Table of formation energy, lattice parameter a and density, crystals of space group R3 that contain oxygen

Listed here are 11 crystals of space group R3 that contain oxygen together with their formation energy, lattice parameter a and density, each calculated with SevenNet-0 in SevenNet.

| crystal | formation energy (eV/atom) | a (Å) | density (g/cm³) |
|---|---|---|---|
| NaTeH6O6F | −1.27 | 6.122 | 3.09 |
| Al3GaO6 | −2.75 | 4.867 | 4.52 |
| Sc2GaInO6 | −2.62 | 5.330 | 5.22 |
| Y2AlInO6 | −2.89 | 5.531 | 5.53 |
| AlGa3O6 | −2.15 | 4.995 | 5.67 |
| ScAl2BiO6 | −2.66 | 5.264 | 6.30 |
| La2ScBiO6 | −2.92 | 5.993 | 6.58 |
| ScAlSnPbO6 | −2.29 | 5.401 | 6.63 |
| HfZn2SiO6 | −2.36 | 5.106 | 7.02 |
| Li2TaBiO6 | −1.97 | 5.283 | 7.24 |
| HfCd2SnO6 | −2.01 | 5.595 | 7.88 |

Comparing the lattice parameter a with the formation energy across the table reveals no clear pattern.